Computed density, formation energy and mean nearest-neighbour distance of crystals that contain indium

The following table summarizes calculated density, formation energy and mean nearest-neighbour distance for 11 crystals that contain indium. The calculations employed PET-OMAD-S as implemented in UPET.

| crystal | density (g/cm³) | formation energy (eV/atom) | mean nearest-neighbour distance (Å) |
|---|---|---|---|
| ScZnInC2 (P-4m2) | 5.48 | 0.521 | 2.244 |
| InCdGe (half-Heusler) | 6.76 | 0.130 | 2.882 |
| GaIn2 (I4/mmm) | 7.18 | 0.037 | 3.075 |
| Al3InBi3As (Cm) | 6.07 | 0.016 | 2.636 |
| InB3P2N2 (Cm) | 3.84 | -0.090 | 1.685 |
| Al2In3Sb3As2 (Imm2) | 5.13 | -0.148 | 2.642 |
| In4AsP3 (Cc) | 4.99 | -0.196 | 2.555 |
| InP2N3 (Cm) | 4.20 | -0.285 | 1.753 |
| AlInAs2 (Cm) | 4.77 | -0.299 | 2.498 |
| AlInBN3 (Cm) | 5.07 | -0.576 | 1.714 |
| ScAlInN3 (I4mm) | 5.84 | -0.954 | 2.076 |

Crystals with a higher density tend to have a larger mean nearest-neighbour distance. One departure from the trend concerns ScAlInN3 and In4AsP3: the density of ScAlInN3 is higher (5.84 g/cm³ versus 4.99 g/cm³), yet its mean nearest-neighbour distance (2.076 Å) is smaller than that of In4AsP3 (2.555 Å). With density values of 4.99 g/cm³ and 5.07 g/cm³, In4AsP3 and AlInBN3 are nearly matched, yet their mean nearest-neighbour distance is 2.555 Å and 1.714 Å, respectively.